### Calculated effective hole mass and band gap for crystals that contain aluminium

The effective hole mass and band gap shown here for 14 crystals that contain aluminium were obtained by calculation, with LDA as the method and CP2K 2026.2 as the program. For the structures themselves we relied on a previous relaxation with PBE.

```
crystal      structure  hole mass (mₑ)  band gap (eV)
Al5AsP4            R3m             0.4          1.264
Sc4AlGaN6         C2/m             0.5          0.531
Al12Sb3As8P         Cm             0.2          1.298
Al2GaN3           P3m1             0.7          2.780
ScAlO3             R3c             1.1          4.610
Al4GaIn2P7        Imm2             0.3          1.271
Al2AsP             R3m             0.3          1.331
Al2GaBN4          P3m1             0.8          3.461
AlGa3O6             R3             1.5          2.836
AlGa2In3N6          Cm             0.3          0.552
Al4Ga3As7          R3m             0.1          0.606
GaAlN2          Pmn2_1             0.6          2.746
AlIn5P6             Pm             0.1          0.521
Al7GaN8           P3m1             0.8          3.403
```

As a rule, though not a strict one, the crystals with a larger band gap are also those with a larger effective hole mass. One exception is Al12Sb3As8P compared with Sc4AlGaN6. Although the band gap of Al12Sb3As8P is larger, at 1.298 eV against 0.531 eV, its effective hole mass of 0.2 mₑ is smaller than the 0.5 mₑ of Sc4AlGaN6. Among the crystals, 5 contain phosphorus. Their mean effective hole mass is 0.3 mₑ, whereas that of the others is 0.7 mₑ.